# Density, effective electron mass, volume per atom and band gap of crystals that contain bismuth

For 18 crystals that contain bismuth, the table reports the density, effective electron mass, volume per atom and band gap. These are calculated values: VASP was used with r2SCAN+D3(BJ) throughout.

```
crystal        structure  density (g/cm³)  electron mass (mₑ)  volume per atom (Å³)  band gap (eV)
Mg3Bi2S2Cl8         C2/m              3.8               0.953                24.251            2.3
AgBiSCl2            Cmcm              5.9               0.385                23.681            1.3
Bi3SbS6               Cm              6.1               0.282                25.791            1.1
Bi4S4ICl3             Pm              6.1               0.460                27.222            2.0
Bi2Sb2TeSe2S3         Pm              6.3               0.176                27.507            0.5
ScBiSb2Te6           R3m              6.4               0.204                32.569            0.7
BiCl                C2/m              6.5               0.210                31.282            0.7
Bi2As4Te8Se           Cm              6.8               0.089                29.770            0.5
BiSbTe2Se         P2_1/m              6.9               0.102                32.006            0.4
BiSbTe2Se            R3m              6.9               0.102                31.830            0.3
Bi6Te3SeS5            Cm              7.1               0.204                29.229            1.4
Bi3SbTe3Se3           Cm              7.2               0.132                31.479            0.4
Bi3SbTe6              Cm              7.3               0.123                34.439            0.6
Bi4Te3SeS2            Cm              7.3               0.131                30.933            0.5
Bi2Te2S             R-3m              7.4               0.108                31.789            0.6
Bi6Te3Se4S2         C2/m              7.4               0.165                30.275            1.2
Bi6Te3Se4S2           Cm              7.4               0.167                30.238            1.2
Bi2BrClO2           P4mm              7.9               0.373                19.742            2.8
```

Crystals with a larger effective electron mass mostly have a larger band gap as well, though not in every case. Not every pair follows the trend. ScBiSb2Te6, whose effective electron mass is larger than that of Bi6Te3Se4S2 (C2/m) (0.204 mₑ versus 0.165 mₑ), has a band gap of 0.7 eV, which is smaller than the 1.2 eV found for Bi6Te3Se4S2 (C2/m). If the table is split into the 5 crystals that contain chlorine and the rest, the mean band gap is 1.8 eV for the first group and 0.7 eV for the second. Of all crystals in the table, Bi2BrClO2 has the largest band gap (2.8 eV) and BiSbTe2Se (R3m) the smallest (0.3 eV).